## Calculated maximum zone-centre phonon frequency without LO shift and mean nearest-neighbour distance of crystals that contain phosphorus

Calculations with PET-MAD-S 1.6 in UPET 0.3.1 have now been completed for 16 crystals that contain phosphorus, and the table presents the resulting maximum zone-centre phonon frequency without LO shift and mean nearest-neighbour distance. It should be stated that the mean atomic mass follows from the formula alone and is not a calculated quantity.

```
crystal	max. phonon at Γ, no LO shift (cm⁻¹)	mean atomic mass (u)	mean nearest-neighbour distance (Å)
Be2PbP2 (P-3m1)	485.02	57.4	2.387
Pb4Bi2PN (Amm2)	306.29	161.5	2.814
GaSb2As2P (I-4m2)	230.89	82.3	2.602
Al3Ga2As3P2 (R3m)	439.68	50.7	2.405
Ge3P4 (P31c)	405.06	48.8	2.326
GaB2P3 (P3m1)	757.85	30.7	2.024
Al2GaIn2P5 (R3m)	453.39	50.8	2.400
Al3SbAsP (Imm2)	401.44	51.4	2.473
Y2BiP3 (P-6m2)	295.63	80.0	2.867
Al4Sb2AsP (Pmm2)	382.47	57.2	2.496
Na2Mg2SbP (P4mm)	320.28	41.2	2.808
Na2AuP (Cmcm)	344.55	68.5	2.679
Al4As3P (R3m)	439.52	45.5	2.425
Sc5PN4 (I4/m)	562.43	31.2	2.200
AlGa2SbP2 (P3m1)	426.72	58.4	2.408
Ga3As2P (P3m1)	348.42	65.0	2.406
```

- Crystals with a larger mean nearest-neighbour distance tend to have a lower maximum zone-centre phonon frequency without LO shift, although the relation is not strict.
- The comparison of Al3Ga2As3P2 with Ge3P4 runs against this tendency. Although the mean nearest-neighbour distance of Al3Ga2As3P2 is larger, at 2.405 Å compared with 2.326 Å, its maximum zone-centre phonon frequency without LO shift of 439.68 cm⁻¹ is higher than the 405.06 cm⁻¹ of Ge3P4.
- The tendency is not followed by Pb4Bi2PN and GaSb2As2P either. For Pb4Bi2PN the mean nearest-neighbour distance is 2.814 Å and for GaSb2As2P it is 2.602 Å, so that Pb4Bi2PN has the larger mean nearest-neighbour distance. Its maximum zone-centre phonon frequency without LO shift, however, is higher: 306.29 cm⁻¹ for Pb4Bi2PN against 230.89 cm⁻¹ for GaSb2As2P.
- At the upper end of the range, GaB2P3 reaches a maximum zone-centre phonon frequency without LO shift of 757.85 cm⁻¹. At the lower end stands GaSb2As2P, with 230.89 cm⁻¹.